Below are the mean nearest-neighbour distance, band gap and formation energy of 7 crystals that contain caesium. The values come from r2SCAN calculations done in the unnamed code, not from measurement.

| crystal | mean nearest-neighbour distance (Å) | band gap (eV) | formation energy (eV/atom) |
|---|---|---|---|
| CsSn2Cl5 (I4/mcm) | 2.75 | 3.34 | -1.48 |
| Cs2YCuCl6 (Fm-3m) | 2.79 | 2.88 | -2.13 |
| Cs2Pb2Br3Cl3 (Pmm2) | 3.07 | 2.23 | -1.68 |
| Cs2SiI5Br (I4mm) | 2.94 | 0.63 | -1.18 |
| CsRb4Ca2As3 (I4/mmm) | 3.39 | 0.34 | -0.73 |
| CsCd4P3 (R-3m) | 2.73 | 0.32 | -0.30 |
| Cs2InCuO2 (C2/m) | 2.31 | 0.00 | -0.87 |

In most cases, the crystal with the higher formation energy has the smaller band gap. An example that does not fit is CsSn2Cl5, whose formation energy (-1.48 eV/atom) is higher than that of Cs2YCuCl6 (-2.13 eV/atom), although its band gap (3.34 eV) is larger than that of Cs2YCuCl6 (2.88 eV). For the 3 entries that contain chlorine, the band gap averages 2.82 eV. The remaining entries average 0.32 eV.